# Results for crystals that contain tin: effective electron mass and effective hole mass

This table holds the calculated effective electron mass and effective hole mass of 8 crystals that contain tin. The calculations were done in VASP at the RPBE level. The crystal structures had been relaxed with PBEsol before these calculations. The mean atomic mass in the table is not a calculated result. It follows directly from the formula.

```json
[
  {"crystal": "Sn2Sb2O7", "structure": "Fd-3m", "mean atomic mass (u)": 53.90, "electron mass (mₑ)": 0.397, "hole mass (mₑ)": 2.724},
  {"crystal": "ZnCdSn2O6", "structure": "R3", "mean atomic mass (u)": 51.12, "electron mass (mₑ)": 0.190, "hole mass (mₑ)": 2.625},
  {"crystal": "ZnCdSnO4", "structure": "Pmc2_1", "mean atomic mass (u)": 51.50, "electron mass (mₑ)": 0.171, "hole mass (mₑ)": 1.849},
  {"crystal": "TiSiGeSnO8", "structure": "Imm2", "mean atomic mass (u)": 32.94, "electron mass (mₑ)": 1.481, "hole mass (mₑ)": 1.595},
  {"crystal": "HfSiGeSnO8", "structure": "Imm2", "mean atomic mass (u)": 43.83, "electron mass (mₑ)": 0.313, "hole mass (mₑ)": 1.560},
  {"crystal": "SiGeSnPbO8", "structure": "Imm2", "mean atomic mass (u)": 46.22, "electron mass (mₑ)": 0.173, "hole mass (mₑ)": 1.496},
  {"crystal": "Si2GeSnO8", "structure": "Pm", "mean atomic mass (u)": 31.29, "electron mass (mₑ)": 0.326, "hole mass (mₑ)": 1.421},
  {"crystal": "SiSnSe4", "structure": "C2", "mean atomic mass (u)": 77.11, "electron mass (mₑ)": 0.430, "hole mass (mₑ)": 1.032}
]
```

TiSiGeSnO8 has the largest effective electron mass of all entries (1.481 mₑ), while ZnCdSnO4 has the smallest (0.171 mₑ). Knowing the effective hole mass of a crystal here does not tell you much about its effective electron mass.